The values below are calculated, not measured. They give the minimum direct gap, electron affinity and ionisation energy of 7 films that contain bromine, from SCAN runs in VASP 6.6.1. We did not relax the structures again. They had been relaxed with PBEsol before.

| crystal | crystal structure | film | minimum direct gap (eV) | electron affinity (eV) | ionisation energy (eV) |
|---|---|---|---|---|---|
| CsBr(110) | CsCl type | 15.0 Å | 4.7 | 0.735 | 5.466 |
| RbBr(001) | rock salt | 6.8 Å | 5.0 | 1.094 | 6.135 |
| LiBr(001) | rock salt | 10.8 Å | 5.9 | 1.126 | 6.944 |
| Ca2BrN(11-20) | R-3m | 7.3 Å | 1.6 | 1.537 | 3.085 |
| BaBiBrO2(100) | I4mm | 6.1 Å | 2.0 | 3.103 | 4.925 |
| Ca2SbBr(11-20) | P-6m2 | 10.6 Å | 1.5 | 3.109 | 4.608 |
| LiAlBr4(100) | Cmmm | 16.8 Å | 1.2 | 5.191 | 6.378 |

The minimum direct gap and the electron affinity tend to move in opposite ways. A larger minimum direct gap usually comes with a smaller electron affinity. Compare LiBr(001) and CsBr(110): minimum direct gap 5.9 eV and 4.7 eV, electron affinity 1.126 eV and 0.735 eV. Here the crystal with the larger minimum direct gap has the larger electron affinity, against the trend. LiBr(001) has the largest minimum direct gap in the table, 5.9 eV. LiAlBr4(100) has the smallest, 1.2 eV.